**Computed electron affinity, minimum direct gap and ionisation energy of films with (11-20) faces**

We calculated electron affinity, minimum direct gap and ionisation energy for 18 films with (11-20) faces. The method was PBE+D3(BJ). The program was GPAW. The results are listed below. The structures used here come from an earlier relaxation with PBE.

```
crystal             crystal structure                    film  electron affinity (eV)  minimum direct gap (eV)  ionisation energy (eV)
CaClF(11-20)                 P6_3/mmc                   7.8 Å                    1.80                    5.258                     7.1
CdTe(11-20)                  wurtzite                   4.7 Å                    3.08                    2.423                     5.5
GaBAs2(11-20)                     R3m                  14.9 Å                    4.27                    0.540                     4.4
CuCl(11-20)                  wurtzite                   7.7 Å                    3.05                    1.303                     4.3
MgCd2Te3(11-20)                  P3m1                   9.3 Å                    3.74                    1.740                     5.5
Ga2PN(11-20)                      R3m                   3.6 Å                    3.41                    2.517                     5.7
GaInSbP(11-20)                   P3m1                   6.4 Å                    4.43                    0.722                     4.8
Mg2SeS(11-20)                    P3m1                   4.1 Å                    3.21                    3.010                     6.2
CaCd2As2(11-20)                 P-3m1                   8.9 Å                    3.87                    0.386                     4.3
Li4IN(11-20)                     R-3m                   7.7 Å                    1.85                    1.807                     3.7
ZnSiN2(11-20)                    R-3m                   8.5 Å                    4.08                    1.272                     5.4
ZnS(11-20)                   wurtzite                   5.8 Å                    3.52                    2.760                     6.3
GaAlP2(11-20)                    P3m1                   3.9 Å                    3.77                    2.242                     5.9
Cd2AsCl(11-20)                   P3m1                   9.0 Å                    4.33                    0.788                     5.1
ZnCdO2(11-20)                     R3m                   6.9 Å                    4.81                    0.932                     5.7
SiPb(11-20)                  wurtzite                   4.4 Å                    4.18                    0.508                     4.7
Cd2Si2BiAs3(11-20)                  –  8 Å, Bi at the surface                    4.16                    0.427                     4.4
ZnBeTeS(11-20)                    R3m                   5.9 Å                    3.55                    1.892                     5.4
```

The electron affinity ranges from 1.80 eV for CaClF(11-20) to 4.81 eV for ZnCdO2(11-20). Where the electron affinity is larger, the minimum direct gap is usually smaller. ZnCdO2(11-20) and CaCd2As2(11-20) are one exception to this. The electron affinity of ZnCdO2(11-20) is larger (4.81 eV against 3.87 eV). Its minimum direct gap is larger (0.932 eV against 0.386 eV).